Table of ionisation energy, electron affinity and minimum direct gap for sheets that contain sulfur

Calculations with PBE+D4 in VASP give the ionisation energy, electron affinity and minimum direct gap for each of the 6 sheets that contain sulfur in the table. Before these calculations, the structures had been relaxed with PBE+D3(BJ).

| crystal | form | ionisation energy (eV) | electron affinity (eV) | minimum direct gap (eV) |
|---|---|---|---|---|
| InS | 4 layers | 5.866 | 4.78 | 1.09 |
| In3Se2S | 2 layers | 5.767 | 4.58 | 1.25 |
| In2SeS | 2 layers | 5.752 | 4.49 | 1.29 |
| Ga2SeS | 2 layers | 5.691 | 3.94 | 1.79 |
| BiSbS2I2 | single layer | 5.551 | 3.93 | 1.63 |
| GaS | parallel, S over Ga | 5.967 | 3.87 | 2.14 |

Of the crystals in the table, GaS has the largest minimum direct gap (2.14 eV) and InS has the smallest minimum direct gap (1.09 eV). Crystals with a larger electron affinity tend to have a smaller minimum direct gap, though not without exception. An exception can be seen in Ga2SeS and BiSbS2I2. With an electron affinity of 3.94 eV against 3.93 eV, Ga2SeS has the larger electron affinity, and still its minimum direct gap is larger: 1.79 eV against 1.63 eV for BiSbS2I2.